Calculations with PET-OMat-S in UPET supplied the surface energy and mean nearest-neighbour distance shown here for 11 films that contain sulfur.

<table>
<tr><th>crystal</th><th>crystal structure</th><th>film</th><th>surface energy (J/m²)</th><th>mean nearest-neighbour distance (Å)</th></tr>
<tr><td>PbSnS2(110)</td><td>P4/mmm</td><td>11.7 Å</td><td>0.1</td><td>2.6698</td></tr>
<tr><td>BaSnS2(010)</td><td>P2_1/c</td><td>6.0 Å</td><td>0.2</td><td>2.7111</td></tr>
<tr><td>MgCd3Se2S2(010)</td><td>Cm</td><td>4.2 Å</td><td>0.3</td><td>2.4780</td></tr>
<tr><td>CdS(110)</td><td>zinc blende</td><td>4.2 Å</td><td>0.3</td><td>2.4823</td></tr>
<tr><td>Na4SnS4(001)</td><td>P-42_1c</td><td>13.9 Å</td><td>0.3</td><td>2.5974</td></tr>
<tr><td>Zn2SeS(11-20)</td><td>R3m</td><td>5.8 Å</td><td>0.4</td><td>2.3359</td></tr>
<tr><td>KBiS2(11-20)</td><td>R-3m</td><td>10.4 Å</td><td>0.4</td><td>2.8362</td></tr>
<tr><td>CrCuS2(11-20)</td><td>R3m</td><td>5.2 Å</td><td>0.6</td><td>2.2483</td></tr>
<tr><td>YS2(010)</td><td>C2/m</td><td>6.4 Å</td><td>0.7</td><td>2.4809</td></tr>
<tr><td>MnS2(001)</td><td>Pa-3</td><td>11.0 Å</td><td>0.9</td><td>2.2466</td></tr>
<tr><td>FeAsS(001)</td><td>P2_1/c</td><td>8.0 Å</td><td>1.0</td><td>2.2029</td></tr>
</table>

Values of surface energy range from 0.1 J/m² for PbSnS2(110) up to 1.0 J/m² for FeAsS(001). Across the table, mean nearest-neighbour distance mostly falls as surface energy increases, so a higher surface energy tends to mean a smaller mean nearest-neighbour distance. KBiS2(11-20) and MgCd3Se2S2(010) run against this tendency: KBiS2(11-20) has the higher surface energy of the two (0.4 J/m² against 0.3 J/m²), yet its mean nearest-neighbour distance is larger (2.8362 Å against 2.4780 Å). The comparison of YS2(010) with Zn2SeS(11-20) runs against the tendency too: surface energy is 0.7 J/m² for YS2(010) and 0.4 J/m² for Zn2SeS(11-20), so YS2(010) has the higher surface energy, but mean nearest-neighbour distance is 2.4809 Å for YS2(010) and 2.3359 Å for Zn2SeS(11-20), which makes it larger for YS2(010). Crystals that contain tin, 3 in all, reach a mean surface energy of 0.2 J/m². The remaining ones come to 0.6 J/m².